I've put the minimum direct gaps of 10 crystals of space group P3m1 into the table below. The figures come from AM05 calculations run in VASP. The structures had already been relaxed with PBE before any of these calculations. Unlike the other values, the mean atomic mass does not depend on the calculations, only on the formula.

```
crystal      mean atomic mass (u)  minimum direct gap (eV)
SiPbC2                         65                     0.32
AlIn2AsP2                      66                     0.49
Cd8SeS7                        75                     0.68
Mg3Zn3Cd2O8                    39                     0.69
ZrSi7C8                        24                     1.00
MgZn5O6                        37                     1.01
ScAlGaN3                       31                     1.96
ScGaN2                         36                     2.23
Mg8SeS7                        31                     2.62
Mg6SeS5                        32                     2.70
```

Of all the crystals here, Mg6SeS5 has the largest minimum direct gap (2.70 eV) and SiPbC2 the smallest (0.32 eV). In most cases a larger minimum direct gap goes with a lower mean atomic mass, although there are exceptions. ScGaN2 goes against this: its minimum direct gap is larger than that of ZrSi7C8 (2.23 eV against 1.00 eV), yet its mean atomic mass is higher (36 u against 24 u). If you take the 3 crystals that contain sulfur, their mean minimum direct gap comes to 2.00 eV, against 1.10 eV for the remainder.

Whether all of these crystals can be made is not something calculations like these can settle. Some of them exist only on paper.